## Crystals of three elements: volume per atom and density

Let's look at 14 crystals of three elements. We use SevenNet 0.13.0 with SevenNet-0 to calculate their volume per atom and density, and the table sums them up. We don't compute the mean atomic mass. It follows directly from the chemical formula.

| crystal | structure | mean atomic mass (u) | volume per atom (Å³) | density (g/cm³) |
|---|---|---|---|---|
| LiCo2O4 | P2/m | 27.0 | 9.6 | 4.689 |
| ZrNbN2 | Pmma | 53.0 | 11.6 | 7.573 |
| Sr2SiO4 | I4/mmm | 38.2 | 12.3 | 5.161 |
| CoNiSi4 | P4/nmm | 38.3 | 13.1 | 4.866 |
| BaMgF4 | R-3m | 39.6 | 15.3 | 4.295 |
| MgCd3O4 | Cm | 53.2 | 15.8 | 5.605 |
| LuAgO2 | R-3m | 78.7 | 15.8 | 8.265 |
| CeGa6Pd | P4/mmm | 83.1 | 19.2 | 7.205 |
| YZrS2 | R-3m | 61.1 | 19.5 | 5.200 |
| BaNi2As2 | I4/mmm | 80.9 | 20.4 | 6.590 |
| Y2Zr3Al3 | Amm2 | 66.6 | 22.6 | 4.900 |
| Pb6S5O | C2/m | 118.3 | 26.1 | 7.514 |
| ZnCd2Te3 | P-3m1 | 112.2 | 27.2 | 6.835 |
| CaMg2Sb2 | P-3m1 | 66.4 | 28.9 | 3.820 |

Mean atomic mass and volume per atom tend to move together here: a higher mean atomic mass usually comes with a larger volume per atom. Not every pair follows it. CeGa6Pd has a mean atomic mass of 83.1 u and CaMg2Sb2 one of 66.4 u, but the volume per atom of CeGa6Pd is 19.2 Å³, which is smaller than the 28.9 Å³ of CaMg2Sb2. The volume per atom runs from 9.6 Å³ for LiCo2O4 up to 28.9 Å³ for CaMg2Sb2.